We calculated the density and volume per atom of 16 crystals that contain carbon with HSE06 in the unnamed code and give the results in the table.

```
crystal   structure  density (g/cm³)  volume per atom (Å³)
SrC2           C2/m             3.20                  19.3
HgCN2          R-3m             7.07                  14.1
Ta2Nb2CN       P3m1            11.70                  13.6
Ta6CN2        P-31m            15.55                  13.4
YAlCO        P6_3mc             4.50                  13.3
ZrV2C          Cmcm             6.71                  12.7
Mo2C      CdI2 type             9.21                  12.2
Ti3SiC2    P6_3/mmc             4.58                  11.8
Ga4CN2O       I-42m             5.91                  11.8
NbV5C3         P31m             6.38                  11.1
VMoSi2C4       P3m1             4.75                  11.0
MoC       NiAs type             8.77                  10.2
Ti3WC4       I4/mmm             7.84                   9.9
Ti3C2N       I4/mmm             5.17                   9.7
Ni3C           R-3c             8.20                   9.5
TaV3C4        Pm-3m             8.44                   9.4
```

No crystal here has a volume per atom above that of SrC2, which is 19.3 Å³, and none has one below that of TaV3C4, which is 9.4 Å³. There is no clear connection here between the density and the volume per atom. To get the density, divide the mean atomic mass (in u) by the volume per atom (in Å³) and multiply by 1.6605. The result is in g/cm³.